Calculations with PBE+U in VASP 6.6.1 give the formation energy and volume per atom of the 9 crystals that contain manganese listed below. The column of mean atomic masses is derived from the formulas rather than computed.

| crystal | structure | formation energy (eV/atom) | volume per atom (Å³) | mean atomic mass (u) |
|---|---|---|---|---|
| Li2MgMn3O8 | R-3m | -2.214 | 10.27 | 23.6 |
| Na2Mn5Si4O14 | P1 | -2.646 | 12.83 | 26.3 |
| NaMn2O3 | R-3m | -1.828 | 15.19 | 30.1 |
| TiMnMoO7 | P-1 | -2.338 | 14.48 | 31.1 |
| Na11Mn2Ag3O9 | P3 | -1.332 | 15.00 | 33.2 |
| Sr4Mn3MoO12 | P4/mmm | -2.592 | 12.32 | 40.2 |
| SrTbMn4O7 | Cc | -2.502 | 14.35 | 44.5 |
| Nd2MnRhO6 | P2_1/c | -2.732 | 12.38 | 54.2 |
| Cs2Mn2O3 | P2_1/c | -1.621 | 19.29 | 60.5 |

The volume per atom ranges from 10.27 Å³ for Li2MgMn3O8 to 19.29 Å³ for Cs2Mn2O3. As a rule, though not without exceptions, a higher formation energy goes with a larger volume per atom in this table. The tendency does not hold for Li2MgMn3O8 and Na2Mn5Si4O14. The formation energy of Li2MgMn3O8 is higher (-2.214 eV/atom against -2.646 eV/atom), but its volume per atom is smaller (10.27 Å³ against 12.83 Å³).